The workflow computed band gaps for 10 crystals that contain magnesium. It used LDA as the method and FLEUR MaX-R8.1 as the program. The results are collected in the following table. Structure relaxation was done in a separate step with r2SCAN. The mean atomic mass is not a calculated result. It follows directly from the chemical formula.

| crystal | structure | mean atomic mass (u) | band gap (eV) |
|---|---|---|---|
| Mg3Bi2 | P-3m1 | 98.17 | 0.0 |
| MgSnAs2 | I-42d | 73.21 | 0.4 |
| MgMnO2 | C2/m | 27.81 | 0.6 |
| MgSe | zinc blende | 51.64 | 2.4 |
| MgF2 | rutile | 20.77 | 6.9 |
| MgO | R-3m | 20.15 | 4.1 |
| Mg3As2 | Pn-3m | 44.55 | 0.5 |
| Mg2SiGeAs4 | I-4 | 56.13 | 1.0 |
| Mg3Sb2 | Pn-3m | 63.29 | 0.3 |
| MgH2 | Pa-3 | 8.77 | 2.3 |

- The data show an inverse tendency. A higher mean atomic mass generally comes with a smaller band gap.
- Compare MgSe with MgMnO2. The mean atomic mass is 51.64 u for MgSe and 27.81 u for MgMnO2, so it is higher for MgSe. The band gap is 2.4 eV for MgSe and 0.6 eV for MgMnO2, which is larger for MgSe.
- The largest band gap in the table is that of MgF2, 6.9 eV. The smallest is that of Mg3Bi2, 0.0 eV.